**Calculated band gap and effective electron mass of crystals that contain tin**

For 6 crystals that contain tin, we report the band gap and effective electron mass as obtained from calculations with LAK, run in VASP. The calculations start from crystal structures that had previously been relaxed with PBEsol. The column with the mean atomic mass is taken from the formula of each crystal rather than from the calculations.

| crystal | structure | band gap (eV) | mean atomic mass (u) | electron mass (mₑ) |
|---|---|---|---|---|
| MgSnN2 | P3m1 | 0.4 | 42.76 | 0.12 |
| HfSnO3 | cubic perovskite | 2.3 | 69.04 | 0.28 |
| SrCaSn2O6 | P4/mmm | 2.8 | 46.11 | 0.25 |
| ZrSnPb2O6 | Amm2 | 3.0 | 72.03 | 0.34 |
| TiSnPb2O6 | Pmm2 | 3.0 | 67.70 | 0.72 |
| Y2SnPbO6 | R-3 | 3.7 | 59.97 | 1.21 |

The effective electron masses and band gaps in the table broadly rise together, so that a crystal with a larger effective electron mass usually also has a larger band gap. One departure from this trend is HfSnO3: its effective electron mass of 0.28 mₑ is larger than that of SrCaSn2O6 (0.25 mₑ), yet its band gap, 2.3 eV, is smaller than the 2.8 eV of SrCaSn2O6. Splitting the table into the 3 crystals that contain lead and all others gives mean band gaps of 3.2 eV and 1.8 eV, respectively. It should be kept in mind that calculations like these cannot tell whether all of the crystals can be made, and some of them have so far existed only on paper.